Calculated maximum gap near the Fermi level, change in volume per atom and distance to the site's neighbours for gallium-doped crystals

For 10 gallium-doped crystals I calculated the maximum gap near the Fermi level, change in volume per atom and distance to the site's neighbours with r2SCAN, using the unnamed plane-wave code, and collected the results in the table below.

| crystal | crystal structure | defect | max. gap near the Fermi level (eV) | change in volume (%) | mean distance to neighbours (Å) |
|---|---|---|---|---|---|
| ZnAg2SiO4 | Pc | Ga-doped, cell of 32 atoms | 0.983 | 0.59 | 1.8421 |
| Si3GeO8 | Immm | Ga-doped, cell of 48 atoms | 4.999 | 0.56 | 1.9122 |
| Sr2NbAlO6 | Fm-3m | Ga-doped, cell of 40 atoms | 3.559 | 1.00 | 1.9542 |
| YAlO3 | Pnma | Ga-doped, cell of 40 atoms | 6.302 | 1.05 | 1.9657 |
| CaGe2O5 | P-1 | Ga-doped, cell of 32 atoms | 3.376 | 1.58 | 1.9691 |
| AlAgO2 | R-3m | Ga-doped, cell of 28 atoms | 1.770 | 1.24 | 1.9818 |
| MgZn4O5 | I4/mmm | Ga-doped, cell of 50 atoms | 1.790 | 0.95 | 2.0334 |
| Si5Ge6Sn | C2 | Ga-doped, cell of 48 atoms | 0.633 | -0.95 | 2.4388 |
| Zn7TeSe2S4 | R3m | Ga-doped, cell of 42 atoms | 0.462 | 1.07 | 2.5585 |
| MgPbTeSe | R3m | Ga-doped, cell of 28 atoms | 0.616 | -1.23 | 3.1300 |

The distance to the site's neighbours ranges from 1.8421 Å for Ga-doped ZnAg2SiO4 up to 3.1300 Å for Ga-doped MgPbTeSe. There is a general tendency for the maximum gap near the Fermi level to be smaller when the distance to the site's neighbours is larger, but it is a tendency, not a strict rule. Ga-doped YAlO3 and Ga-doped ZnAg2SiO4 go against the trend. The distance to the site's neighbours is larger for Ga-doped YAlO3 (1.9657 Å versus 1.8421 Å), but the maximum gap near the Fermi level of Ga-doped YAlO3 (6.302 eV) is larger than that of Ga-doped ZnAg2SiO4 (0.983 eV). Compare Ga-doped Sr2NbAlO6 and Ga-doped YAlO3. Their distance to the site's neighbours is almost equal, 1.9542 Å and 1.9657 Å, while the maximum gap near the Fermi level is 3.559 eV for Ga-doped Sr2NbAlO6 and 6.302 eV for Ga-doped YAlO3.